**Crystals of space group P2_1 that contain germanium: lattice parameter a, lattice parameter b and density**

The table below gives the calculated lattice parameter a, lattice parameter b and density of 15 crystals of space group P2_1 that contain germanium, obtained with SevenNet-l3i5 in SevenNet.

| crystal | a (Å) | b (Å) | density (g/cm³) |
|---|---|---|---|
| Co2SiGe | 4.5253 | 4.5431 | 7.77 |
| SiGeO4 | 5.0883 | 5.1142 | 2.93 |
| SiGeN2O | 5.3986 | 5.0255 | 3.66 |
| CoPdGe2 | 4.7407 | 4.7396 | 8.89 |
| FeCoGe2 | 4.6912 | 4.6191 | 8.56 |
| Ir2SiGe | 4.7494 | 4.8872 | 13.55 |
| Ni2SiGe | 4.5849 | 4.6205 | 7.37 |
| PdRuSiGe | 4.8183 | 4.7708 | 8.83 |
| Ru4Si3Ge | 6.7271 | 4.7999 | 8.49 |
| NiPdPt2Ge4 | 5.6653 | 6.0973 | 10.95 |
| NiRuGe2 | 4.7379 | 4.9731 | 9.07 |
| Ge5Pb | 6.3004 | 5.9163 | 6.56 |
| Si3Ge3Sn2 | 6.8043 | 7.2095 | 4.45 |
| MnFeGe2 | 4.6742 | 4.7335 | 8.17 |
| MnReGe2 | 4.7524 | 5.0782 | 11.04 |

The lattice parameter b generally follows the lattice parameter a: where one is larger, the other is usually larger. Not every pair fits. Ru4Si3Ge has a lattice parameter a of 6.7271 Å and SiGeO4 one of 5.0883 Å, yet the lattice parameter b of Ru4Si3Ge (4.7999 Å) is smaller than that of SiGeO4 (5.1142 Å). The largest lattice parameter a belongs to Si3Ge3Sn2 (6.8043 Å), the smallest lattice parameter a to Co2SiGe (4.5253 Å).